Here are 6 crystals that contain indium. Their effective electron masses were calculated with LDA in Elk. Relaxation was done separately, with PBEsol. Only the mean atomic mass is not a calculated value. It follows from the formula.

```
crystal    structure  mean atomic mass (u)  electron mass (mₑ)
InB3N4         P-43m                 25.41                0.91
InF3       ReO3 type                 42.95                0.40
ScInN2          R-3m                 46.95                0.70
AlInP2           R3m                 50.94                0.31
YIn4N5          R-3m                 61.82                0.11
InP      zinc blende                 72.90                0.03
```

Crystals with a larger effective electron mass mostly have a lower mean atomic mass. One exception is ScInN2. Its effective electron mass is larger than that of InF3 (0.70 mₑ vs 0.40 mₑ), but its mean atomic mass is higher (46.95 u vs 42.95 u). InB3N4 tops the table in effective electron mass with 0.91 mₑ, while InP sits at the bottom with 0.03 mₑ. Averaged over the 3 crystals that contain nitrogen, the effective electron mass is 0.57 mₑ, against 0.25 mₑ for the rest.